The table below lists the density of states near the Fermi level and surface energy of 11 films with (110) faces that contain niobium. All values were calculated with PBE in VASP.

```
crystal	crystal structure	film	DOS within 0.2 eV of the Fermi level (states/eV per atom)	surface energy (J/m²)
Nb(110)	bcc	9.3 Å	1.338	2.1
Nb3W(110)	Fm-3m	4.6 Å	1.409	2.4
NbVC2(110)	P4/mmm	4.4 Å	0.499	1.4
Nb3Mo4(110)	C2/m	9.2 Å	1.029	3.0
NbAl3Pt2(110)	Pmc2_1	11.2 Å	0.556	1.8
TiNb2CN2(110)	I4mm	6.6 Å	0.438	1.3
Ta2NbSiC2(110)	I4mm	4.4 Å	0.564	1.8
NbAlCo2(110)	P4/mmm	5.9 Å	0.853	2.2
NbNiSi(110)	half-Heusler	4.0 Å	1.224	2.0
NbN(110)	zinc blende	8.4 Å	0.626	1.0
NbW6(110)	C2/m	8.8 Å	0.739	3.4
```

As a general tendency, the density of states near the Fermi level and the surface energy rise together: crystals whose density of states near the Fermi level is higher usually have a higher surface energy. One exception is Nb(110) compared with NbW6(110): its density of states near the Fermi level is higher, 1.338 states/eV per atom against 0.739 states/eV per atom, but its surface energy of 2.1 J/m² is lower than the 3.4 J/m² of NbW6(110). A further exception concerns NbNiSi(110) and NbAlCo2(110). NbNiSi(110) has the higher density of states near the Fermi level of the two (1.224 states/eV per atom against 0.853 states/eV per atom), yet its surface energy of 2.0 J/m² is lower than the 2.2 J/m² of NbAlCo2(110). Among the crystals, 3 contain carbon. Their mean surface energy is 1.5 J/m², compared with 2.2 J/m² for the remaining ones.